Calculations with LDA in CP2K give the mean nearest-neighbour distance and band gap shown here. The set holds 17 crystals of space group P2_1/c. Mean atomic mass needs no calculation. The formula alone gives it. Measured band gaps are usually larger than those calculated with LDA.

```
crystal	mean atomic mass (u)	mean nearest-neighbour distance (Å)	band gap (eV)
LaAs2	96.25	2.657	0.00
BiSe	143.98	2.730	0.00
InCuBr3	83.62	2.565	0.00
CrInBr3	81.31	2.621	0.00
ZnP4	37.86	2.224	0.00
VO2	27.65	1.904	0.00
ZrS2	51.78	2.504	0.38
ZnCdSe4	82.28	2.474	0.52
ZnGeN2	41.51	1.866	2.02
TiO2	26.62	1.901	2.13
ZrSnO4	45.66	2.042	3.01
Sn2P2O7	37.40	1.629	3.14
CaLa2TiO6	46.18	2.064	3.33
SiGeO4	27.45	1.772	3.37
La2MgTiO6	44.60	2.038	3.37
ZnSiN2	30.37	1.787	3.50
ZrO2	41.07	2.070	3.56
```

There is a tendency here. Crystals with a larger mean nearest-neighbour distance mostly show a smaller band gap. Take ZrO2 and ZnGeN2. ZrO2 has the larger mean nearest-neighbour distance, 2.070 Å against 1.866 Å. But its band gap is larger, 3.56 eV against 2.02 eV.

ZnCdSe4 and VO2 also break the pattern. ZnCdSe4 has the larger mean nearest-neighbour distance, 2.474 Å against 1.904 Å. Yet its band gap is larger: 0.52 eV against 0.00 eV. Compare VO2 with TiO2. Their mean nearest-neighbour distance values, 1.904 Å and 1.901 Å, nearly match. Their band gap values, 0.00 eV and 2.13 eV, clearly do not.